Young's modulus, mean nearest-neighbour distance and longitudinal speed of sound in crystals that contain lead

This table gives calculated values of the Young's modulus, mean nearest-neighbour distance and longitudinal speed of sound for 15 crystals that contain lead. The calculations were carried out with PET-OMat-S in UPET.

| crystal | structure | Young's modulus (GPa) | mean nearest-neighbour distance (Å) | longitudinal speed of sound (km/s) |
|---|---|---|---|---|
| Si5PbC6 | P3m1 | 319.9 | 1.912 | 8.414 |
| Si4GePb2C5 | Cm | 214.8 | 1.999 | 6.235 |
| Mg3PbSe4 | Pm-3m | 86.2 | 2.875 | 4.454 |
| K2PbP3 | R-3m | 51.5 | 3.113 | 3.899 |
| Fe12SnPbBi2 | P-6m2 | 108.0 | 2.554 | 3.768 |
| Sn3PbSe4 | Pm-3m | 57.6 | 3.051 | 3.440 |
| CdPbAsP | Cc | 51.1 | 2.633 | 3.435 |
| CdPb3Se2S2 | R3m | 49.1 | 2.952 | 3.195 |
| MgPb2Te2Se | P-3m1 | 54.7 | 3.061 | 3.183 |
| SnPb3Se4 | Cmmm | 58.0 | 3.072 | 3.158 |
| Pb4TeSeS2 | C2/m | 56.7 | 3.056 | 3.152 |
| BaMg2PbSb | Pmm2 | 40.3 | 3.093 | 3.123 |
| Pb5TeSe4 | R-3m | 55.9 | 3.132 | 3.025 |
| Sn2Pb3Se3S2 | Cm | 41.1 | 2.893 | 2.894 |
| Cs4CdPb3Br12 | Im-3m | 20.9 | 3.160 | 2.616 |

The values of Young's modulus span the interval between Cs4CdPb3Br12, at 20.9 GPa, and Si5PbC6, at 319.9 GPa. A higher Young's modulus usually goes together with a higher longitudinal speed of sound in this table. Not every pair follows this rule. With 58.0 GPa against 51.5 GPa, SnPb3Se4 has a higher Young's modulus than K2PbP3, but its longitudinal speed of sound is lower: 3.158 km/s compared with 3.899 km/s.